Calculated formation energy and minimum direct gap for crystals that contain aluminium

We ran AM05 calculations in VASP 6.6.1 for 15 crystals that contain aluminium, and the table gives their formation energy and minimum direct gap.

| crystal | structure | formation energy (eV/atom) | minimum direct gap (eV) |
|---|---|---|---|
| AlGa4P5 | I-4m2 | -0.4327 | 1.52 |
| AlGaAu2S4 | I-4 | -0.4188 | 0.38 |
| AlAgS2 | P3m1 | -0.6473 | 1.93 |
| Al2GaInN4 | Cm | -0.7431 | 1.77 |
| Al3SbAs2 | I-4m2 | -0.2646 | 1.15 |
| LiAlTe2 | I-42d | -0.6529 | 2.41 |
| Al2Ga2InAs5 | Imm2 | -0.3207 | 0.68 |
| GaAlAs2 | Cm | -0.3553 | 0.96 |
| Mg2AlCuSe4 | I-42m | -0.8712 | 1.43 |
| GaAlAs2 | P3m1 | -0.3551 | 0.73 |
| Na2AlGaS4 | I-4 | -1.0254 | 3.19 |
| Al3GaOs2 | C2 | -0.4614 | 0.95 |
| AlGaSe3 | Cm | -0.6002 | 0.95 |
| Al3Sb2P | Imm2 | -0.1920 | 0.85 |
| AlGa4Sb5 | I-4m2 | -0.1218 | 0.21 |

For the minimum direct gap, the two ends of the table are AlGa4Sb5 at 0.21 eV and Na2AlGaS4 at 3.19 eV. There is a tendency for the formation energy to be lower in crystals whose minimum direct gap is larger.

The tendency does not hold for Al3SbAs2 and AlGaAu2S4. The minimum direct gap of Al3SbAs2 is larger, at 1.15 eV against 0.38 eV, but its formation energy is higher: -0.2646 eV/atom against -0.4188 eV/atom. Averaged over the 3 crystals that contain sulfur, the minimum direct gap is 1.83 eV, against 1.13 eV for the rest.